Calculations with r2SCAN+D3(BJ) in GPAW provide the Debye temperature and bulk modulus of 8 crystals that contain hydrogen, which are set out in the table below.

| crystal | structure | elastic Debye temperature (K) | bulk modulus (GPa) |
|---|---|---|---|
| NaH | rock salt | 547.82 | 26 |
| Na4HF3 | Pm-3m | 514.80 | 48 |
| KNa3H4 | Pm-3m | 459.06 | 22 |
| K3NaH4 | Pm-3m | 359.75 | 17 |
| Na2HF | P4/mmm | 521.27 | 40 |
| KH | rock salt | 326.14 | 16 |
| KNaH2 | P4/mmm | 403.31 | 19 |
| Na4H3F | Pm-3m | 526.95 | 32 |

The bulk modulus and the Debye temperature broadly move together in this set, so that crystals with a higher bulk modulus mostly show a higher Debye temperature as well. Na4HF3 runs against this tendency: its bulk modulus of 48 GPa is higher than that of NaH (26 GPa), yet its Debye temperature, 514.80 K, is lower than the 547.82 K found for NaH.